For 15 crystals that contain titanium, the formation energy, mean nearest-neighbour distance and density of states near the Fermi level were calculated in VASP at the PBE level and are listed in the table.

\begin{tabular}{lrrrr}
\hline
crystal & structure & formation energy (eV/atom) & mean nearest-neighbour distance (Å) & DOS within 0.2 eV of the Fermi level (states/eV per atom) \\
\hline
TiV & Cmmm & 0.1190 & 2.70 & 2.078 \\
Ti2TaRu4W & P4/mmm & -0.3505 & 2.70 & 1.249 \\
TiTaCu2 & Heusler & 0.0929 & 2.68 & 1.161 \\
Ti2VSi6 & Fmmm & -0.3702 & 2.60 & 0.654 \\
Ti2NiCu3W2 & I4mm & 0.0764 & 2.58 & 1.050 \\
Zr2HfTiSi4 & Pm & -0.8528 & 2.57 & 0.284 \\
TiZn2Ni2Au & P4mm & -0.2938 & 2.57 & 0.763 \\
Ti2PdIrSi4 & Pm & -0.5180 & 2.48 & 0.561 \\
TiTa3NbC5 & R3m & -0.7060 & 2.22 & 0.308 \\
HfTiNb2N4 & P2/m & -1.3886 & 2.18 & 0.419 \\
HfTi3CN3 & Amm2 & -1.5364 & 2.15 & 0.378 \\
ZrTi2Nb2N5 & Cm & -1.4408 & 2.13 & 0.402 \\
YTiO3 & P3m1 & -3.0417 & 2.13 & 0.393 \\
TiAlBi2O6 & P4/mmm & -1.9936 & 2.07 & 0.294 \\
Nd2TiAlO6 & P4/mmm & -3.2278 & 2.06 & 1.067 \\
\hline
\end{tabular}

HfTi3CN3 and YTiO3 have nearly the same mean nearest-neighbour distance (2.15 Å and 2.13 Å) but clearly different formation energies (−1.5364 eV/atom and −3.0417 eV/atom). The formation energy mostly follows the mean nearest-neighbour distance. A crystal whose mean nearest-neighbour distance is larger usually also has a higher formation energy. Ti2TaRu4W and Ti2NiCu3W2 break the pattern. Ti2TaRu4W has the larger mean nearest-neighbour distance, 2.70 Å to 2.58 Å, but its formation energy is lower, −0.3505 eV/atom to 0.0764 eV/atom.